The following table gathers 17 films that contain antimony. For each of them, the work function, surface energy and density of states near the Fermi level were obtained by calculation with PBE in Quantum ESPRESSO.

| crystal | crystal structure | film | work function (eV) | surface energy (J/m²) | DOS within 0.2 eV of the Fermi level (states/eV per atom) |
|---|---|---|---|---|---|
| LuScBiSb(11-20) | R3m | 8.6 Å | 4.0 | 0.94 | 0.29 |
| YPd2Sb2(100) | P4/nmm | 8.9 Å | 4.1 | 0.56 | 0.39 |
| In2SbP(11-20) | R-3m | 6.0 Å | 4.1 | 0.49 | 0.68 |
| ScSb(001) | rock salt | 8.8 Å | 4.1 | 0.54 | 0.17 |
| Bi3Sb(010) | Cm | 4.5 Å | 4.2 | 0.22 | 0.32 |
| InCuAuSb(11-20) | P3m1 | 4.3 Å | 4.4 | 0.60 | 0.68 |
| NiSb2(010) | Pnnm | 6.4 Å | 4.4 | 0.84 | 0.90 |
| PdSb2(001) | Pa-3 | 9.8 Å | 4.4 | 0.51 | 0.43 |
| TiCuSb(10-10) | P6_3/mmc | 7.8 Å | 4.4 | 0.72 | 0.90 |
| PtSb(10-10) | NiAs type | 11.0 Å | 4.5 | 0.57 | 0.46 |
| Pd2BiSb(11-20) | P-6m2 | 8.4 Å | 4.5 | 0.67 | 0.49 |
| CoSb2(001) | P2_1/c | 11.7 Å | 4.5 | 0.79 | 0.63 |
| Ga2Ni3Sb2(001) | C2/m | 5.1 Å | 4.5 | 0.48 | 0.81 |
| Al2Ni3Sb2(010) | Cm | 9.8 Å | 4.6 | 1.12 | 0.52 |
| InAuSb2(11-20) | R3m | 9.0 Å | 4.7 | 0.31 | 0.58 |
| PdSbS(001) | P2_13 | 6.3 Å | 4.8 | 0.45 | 0.51 |
| AlIn2SbP2(100) | I4mm | 7.4 Å | 4.9 | 0.32 | 0.34 |

The density of states near the Fermi level and the work function do not appear to be related in any clear way for these crystals.